Calculated density, Poisson's ratio and effective hole mass of 7 crystals that contain indium are given below. Method: PBEsol. Program: VASP 6.6.1.

| crystal | structure | density (g/cm³) | Poisson's ratio | hole mass (mₑ) |
|---|---|---|---|---|
| InCl | Cmcm | 4.53 | 0.3296 | 0.301 |
| ScAl2InSe6 | R3 | 5.10 | 0.3174 | 0.782 |
| In2IBr | Amm2 | 5.55 | 0.2959 | 0.218 |
| Al2InN3 | I-4m2 | 4.87 | 0.2875 | 0.495 |
| Ga3In3AsP5 | P3m1 | 4.68 | 0.2709 | 0.137 |
| GaInP2 | P-4m2 | 4.52 | 0.2705 | 0.160 |
| Ga4InP5 | I-4 | 4.33 | 0.2514 | 0.194 |

The Poisson's ratio of InCl, 0.3296, is the highest in the table. That of Ga4InP5, 0.2514, is the lowest. Crystals with a higher Poisson's ratio mostly have a larger effective hole mass as well. One exception: Ga3In3AsP5, with Poisson's ratio 0.2709, has an effective hole mass of 0.137 mₑ, while Ga4InP5, with Poisson's ratio 0.2514, has 0.194 mₑ. So Ga3In3AsP5 has the higher Poisson's ratio but its effective hole mass is smaller. Of the crystals listed, 3 contain gallium. Their mean Poisson's ratio is 0.2643, against 0.3076 for the others.